Calculations with RPBE in SIESTA supplied the density of states near the Fermi level, maximum atomic spin moment and degree of spin polarisation near the Fermi level for the 12 crystals that contain cobalt listed here. The geometries were not optimised in these calculations but taken from an earlier relaxation with PBEsol. The mean atomic mass is included for reference. It depends only on the formula and not on any calculation.

```
crystal            DOS within 0.2 eV of the Fermi level (states/eV per atom)  max. spin moment of an atom (μB)  mean atomic mass (u)  degree of spin polarisation (%)
LaCoAuGe2 (I-4m2)                                                      0.513                              1.33                108.01                            33.55
CoCu5 (P2/m)                                                           0.549                              1.42                 62.78                            42.67
MgCo3O4 (P3m1)                                                         0.567                              2.58                 33.14                            77.42
HfCoNiSi2 (I-4m2)                                                      0.593                              0.45                 70.46                             6.37
Fe2Co3Ni3 (P4mm)                                                       0.749                              2.69                 58.07                            58.36
Co6WMo (P-6m2)                                                         0.750                              0.31                 79.17                             5.81
Fe5Co4Ni (P4/mmm)                                                      0.846                              2.80                 57.36                            67.92
Fe2CoNi (P2/m)                                                         0.876                              2.53                 57.33                            58.40
CoNiCu (P3m1)                                                          1.040                              1.61                 60.39                            67.47
Co2Ni2Cu (R-3m)                                                        1.079                              1.64                 59.76                            70.96
Co4Rh (I4/m)                                                           1.154                              1.73                 67.73                            66.85
Co2PtRh (R-3m)                                                         1.187                              1.89                103.96                            52.29
```

Among these crystals, Fe5Co4Ni has the largest maximum atomic spin moment, at 2.80 μB, and Co6WMo the smallest, at 0.31 μB. The table points to an inverse tendency: the mean atomic mass mostly declines as the maximum atomic spin moment grows. One departure from the rule concerns Co2PtRh and CoCu5. Although Co2PtRh has the larger maximum atomic spin moment (1.89 μB, compared with 1.42 μB), its mean atomic mass of 103.96 u is higher than the 62.78 u of CoCu5. Separating out the 3 crystals that contain iron gives an average maximum atomic spin moment of 2.67 μB for this group and 1.44 μB for all others.